Crystals that contain nickel: product of resistivity and mean free path, volume per atom and Drude plasma energy

The product of resistivity and mean free path, volume per atom and Drude plasma energy given here for 6 crystals that contain nickel are computed values. They come from PBE calculations carried out with VASP.

```
crystal            resistivity × mean free path (×10⁻¹⁶ Ω m²)  volume per atom (Å³)  Drude plasma energy (eV)
NiMo (P4/mmm)                                            5.54                13.211                      6.73
NiW3 (Cu3Au type)                                        6.65                14.884                      6.68
Ni2Pt (I4/mmm)                                           4.99                12.627                      6.65
Ni2PdPt (P4/mmm)                                         5.67                13.324                      6.26
FeCoNi2 (P-3m1)                                          6.40                11.068                      5.85
Co2NiRh (Pmm2)                                           7.59                11.870                      5.15
```

Sorting by Drude plasma energy roughly sorts the crystals by volume per atom as well. Where the Drude plasma energy is higher, the volume per atom is usually larger. NiMo and NiW3 run against this trend. NiMo has the higher Drude plasma energy (6.73 eV against 6.68 eV). Yet its volume per atom is smaller, at 13.211 Å³ against 14.884 Å³. The volume per atom of NiW3 is the largest in this set, at 14.884 Å³. At the other end, FeCoNi2 has a volume per atom of 11.068 Å³.